### Computed bulk modulus and mean nearest-neighbour distance for crystals that contain zinc

The table below lists the bulk modulus and mean nearest-neighbour distance of 10 crystals that contain zinc. All values were calculated with PBE in SIESTA.

```
crystal	structure	bulk modulus (GPa)	mean nearest-neighbour distance (Å)
Li2ZnAl	F-43m	48	2.690
NaZn2CuH6	Fm-3m	62	1.950
ZnBeS2	P3m1	83	2.180
ZnAlAu	half-Heusler	93	2.632
ZnCdO2	P3m1	111	2.048
NbZn3	Cu3Au type	139	2.772
ZnCd3O4	Pm-3m	150	2.331
HfZn4SnO8	F-43m	153	2.039
ZnCdO2	P4/mmm	156	2.289
MgHf2ZnO6	R3	170	2.049
```

The mean nearest-neighbour distance was largest for NbZn3, at 2.772 Å, and smallest for NaZn2CuH6, at 1.950 Å. No clear relation between the bulk modulus and the mean nearest-neighbour distance was evident in this table.